For 11 crystals of three elements, the table reports formation energies as obtained from calculations with PBE. These calculations were carried out in VASP 6.6.1. The mean atomic mass is included for reference. It is obtained from the formula rather than computed.

```
crystal	structure	mean atomic mass (u)	formation energy (eV/atom)
MgAuPb8	C222	188	0.01
CsAu2Cl3	Cmcm	106	-0.71
Ca2Ga3Ag3	Pm	77	-0.30
HfWO4	Pmn2_1	71	-2.57
Zn5Hg3O8	Pm	66	-0.93
V6PdSi	Pm-3	55	-0.28
Zr3TiN4	P4/mmm	47	-1.71
Cr2CoB	I-4	43	-0.23
Ca5Ni14B10	Fmmm	39	-0.33
MoSiC2	Ima2	37	0.31
MgTi2O5	Cmc2_1	25	-3.01
```

At 0.31 eV/atom, the formation energy of MoSiC2 is the highest in the set. At -3.01 eV/atom, that of MgTi2O5 is the lowest. The table shows no clear relation between the mean atomic mass and the formation energy.